The following table covers 10 crystals that contain zinc. It shows their calculated band gaps, obtained with LDA (VWN) in FLEUR. The atomic positions and cell shapes had already been relaxed with PBE. The present calculations start from those structures. Unlike the other columns, the mean atomic mass was not computed. It is simply read off from the formula.

| crystal | structure | band gap (eV) | mean atomic mass (u) |
|---|---|---|---|
| Zn2GaCoN | P4/mmm | 0.000 | 54.7 |
| Mn2ZnAg | P4/mmm | 0.000 | 70.8 |
| ZnCdTe2 | P-4m2 | 0.480 | 108.2 |
| Zn3Pt4Ge3 | P2/m | 0.000 | 119.4 |
| MgZnGa4O8 | F-43m | 2.551 | 35.5 |
| EuZnTe2 | R-3m | 0.000 | 118.1 |
| Zn2Cd2Te3Se | Pmm2 | 0.352 | 102.2 |
| MgZnSnO4 | Pmc2_1 | 1.654 | 38.9 |
| MgZnIn4O8 | F-43m | 1.357 | 48.4 |
| BaZnPF | P4/nmm | 0.259 | 63.2 |

For most crystals here, the mean atomic mass and the band gap change in opposite directions. A higher mean atomic mass usually comes with a smaller band gap. Not every pair fits. Compare ZnCdTe2 (mean atomic mass 108.2 u, band gap 0.480 eV) with Zn2GaCoN (mean atomic mass 54.7 u, band gap 0.000 eV). The mean atomic mass is higher for ZnCdTe2, and yet the band gap is larger. Of the crystals in the table, 3 contain magnesium. These have a mean band gap of 1.854 eV. The other crystals have a mean of 0.156 eV.